Using UPET 0.3.1, the volume per atom, minimum optical phonon frequency and maximum zone-centre phonon frequency without LO shift of the 9 crystals of three elements collected in this table were computed with PET-MAD-S 1.6+D3(BJ). The column of mean atomic masses is derived from the formulas rather than computed.

| crystal | mean atomic mass (u) | volume per atom (Å³) | min. optical phonon at Γ (cm⁻¹) | max. phonon at Γ, no LO shift (cm⁻¹) |
|---|---|---|---|---|
| Cs2PdI6 (Fm-3m) | 126.0 | 39.6 | 36 | 202 |
| Cs2PdBr6 (Fm-3m) | 94.6 | 33.0 | 48 | 252 |
| SiGe2Sn (P3m1) | 73.0 | 24.8 | 42 | 390 |
| Ag5Cl4F (I4/mmm) | 70.0 | 21.0 | −29 | 241 |
| Sr2SeCl2 (Ibam) | 65.0 | 34.4 | −54 | 218 |
| BaSnO3 (cubic perovskite) | 60.8 | 14.0 | 133 | 622 |
| LiTaO3 (R3c) | 47.2 | 10.3 | 146 | 913 |
| InAlN2 (R-3m) | 42.5 | 10.3 | 200 | 664 |
| AlGaO3 (R-3) | 28.9 | 9.0 | 185 | 726 |

Moving to entries with a higher maximum zone-centre phonon frequency without LO shift, one usually finds that the volume per atom is smaller. An exception is Cs2PdBr6: its maximum zone-centre phonon frequency without LO shift (252 cm⁻¹) is higher than that of Ag5Cl4F (241 cm⁻¹), yet its volume per atom, 33.0 Å³, is larger than that of Ag5Cl4F (21.0 Å³).

Across the table, the volume per atom ranges from 9.0 Å³ for AlGaO3 to 39.6 Å³ for Cs2PdI6. Averaged over the 3 entries that contain oxygen, the volume per atom is 11.1 Å³, whereas the remaining crystals average 27.2 Å³.

By convention, the phonon frequencies below report imaginary modes as negative numbers, and these mark the structure as unstable in this form.